## Calculated electron affinity and band gap for single layers that contain sulfur

We look at 12 single layers that contain sulfur. Their electron affinity and band gap were calculated with r2SCAN. The code was VASP 6.6.1. The crystal structures were relaxed beforehand with LDA.

| crystal | electron affinity (eV) | band gap (eV) |
|---|---|---|
| GeS | 3.0 | 1.47 |
| Ge2SeS | 3.1 | 1.21 |
| Ge4Se3S | 3.1 | 1.09 |
| MnSnP2Se5S | 3.9 | 1.18 |
| MnSnP2Se4S2 | 3.9 | 1.25 |
| MnSnP2S6 | 4.0 | 1.48 |
| Sb2S3 | 4.0 | 1.41 |
| Sb2Te2S | 4.2 | 0.75 |
| Sb2TeS2 | 4.3 | 0.89 |
| Sb4Te3S3 | 4.3 | 0.76 |
| TaVGeS6 | 5.4 | 0.27 |
| TaVPbS6 | 5.6 | 0.61 |

The electron affinity ranges from 3.0 eV for GeS to 5.6 eV for TaVPbS6. There is a tendency here. A larger band gap mostly means a smaller electron affinity. MnSnP2S6 and Ge2SeS are one exception. The band gap of MnSnP2S6 is larger (1.48 eV against 1.21 eV). But its electron affinity is larger (4.0 eV against 3.1 eV). Split the table in two. The 4 crystals that contain selenium have a mean electron affinity of 3.5 eV. The rest have a mean of 4.3 eV.